### Crystals of two elements: calculated elastic constant C12, volume per atom and shear modulus

The elastic constant C12, volume per atom and shear modulus given here for 12 crystals of two elements are results of EAM calculations run in LAMMPS 22 Jul 2025.

| crystal | structure | C12 (GPa) | volume per atom (Å³) | shear modulus (GPa) |
|---|---|---|---|---|
| TaW7 | Im-3m | 202.4 | 16.054 | 144.05 |
| Ta2Mo3 | I4/mmm | 172.6 | 16.472 | 94.96 |
| ZrPd5 | F-43m | 161.4 | 16.545 | 46.81 |
| Co3Pd2 | R-3m | 142.1 | 12.859 | 61.63 |
| Co3Au5 | P4mm | 137.4 | 14.743 | 38.63 |
| Ni5Pd | P-6m2 | 133.7 | 11.761 | 61.18 |
| Co3Ag | P-6m2 | 133.2 | 12.784 | 51.39 |
| Fe3Pd | Cu3Au type | 127.2 | 12.677 | 46.09 |
| Ag4Pt | R-3m | 108.6 | 16.270 | 38.40 |
| CuAg | R-3m | 89.0 | 14.942 | 34.32 |
| Al5Ni | R-3c | 80.9 | 14.561 | 40.36 |
| CuAg | P4/mmm | 71.2 | 14.632 | 46.14 |

The elastic constant C12 and the shear modulus tend to rise together across the table. An exception appears when Co3Au5 is compared with CuAg (P4/mmm). With an elastic constant C12 of 137.4 GPa against 71.2 GPa, Co3Au5 has the higher elastic constant C12, while its shear modulus (38.63 GPa) is lower than that of CuAg (P4/mmm) (46.14 GPa). The 4 crystals that contain silver have a mean elastic constant C12 of 100.5 GPa. The others have a mean elastic constant C12 of 144.7 GPa.